**Calculated maximum shift of a host atom and defect formation energy of germanium interstitials**

Calculations with PET-MAD-S 1.6 in UPET 0.3.1 give the maximum shift of a host atom and defect formation energy for each of the 12 germanium interstitials in the table.

```
crystal     crystal structure                             defect  max. shift of a host atom (Å)  defect formation energy (eV)
Si4GeC3                  Amm2  Ge interstitial, cell of 49 atoms                            1.4                         5.892
Mo2SiGe3               Pmc2_1  Ge interstitial, cell of 25 atoms                            1.9                         5.249
Si4Ge5Sn                   Cm  Ge interstitial, cell of 31 atoms                            1.3                         4.114
SiGe3                     R3m  Ge interstitial, cell of 29 atoms                            0.2                         4.088
SiGe              zinc blende  Ge interstitial, cell of 33 atoms                            0.1                         3.893
SiGe7                      Cm  Ge interstitial, cell of 33 atoms                            0.1                         3.402
Si3Ge                    Imm2  Ge interstitial, cell of 33 atoms                            0.1                         3.371
Si9GeSn2                 P31m  Ge interstitial, cell of 37 atoms                            0.1                         2.934
Si4Ge3SnC2                 Cm  Ge interstitial, cell of 31 atoms                            1.4                         2.748
Si7Ge                      R3  Ge interstitial, cell of 33 atoms                            1.1                         1.665
SiGe2SnO8                  C2  Ge interstitial, cell of 25 atoms                            1.8                         1.362
Ge                      Pm-3m  Ge interstitial, cell of 33 atoms                            0.3                         1.067
```

No clear connection between the defect formation energy and the maximum shift of a host atom can be read from this table. The Ge interstitial in Si4Ge5Sn and the Ge interstitial in SiGe3 have nearly the same defect formation energy (4.114 eV and 4.088 eV), but clearly different values of maximum shift of a host atom: 1.3 Å and 0.2 Å.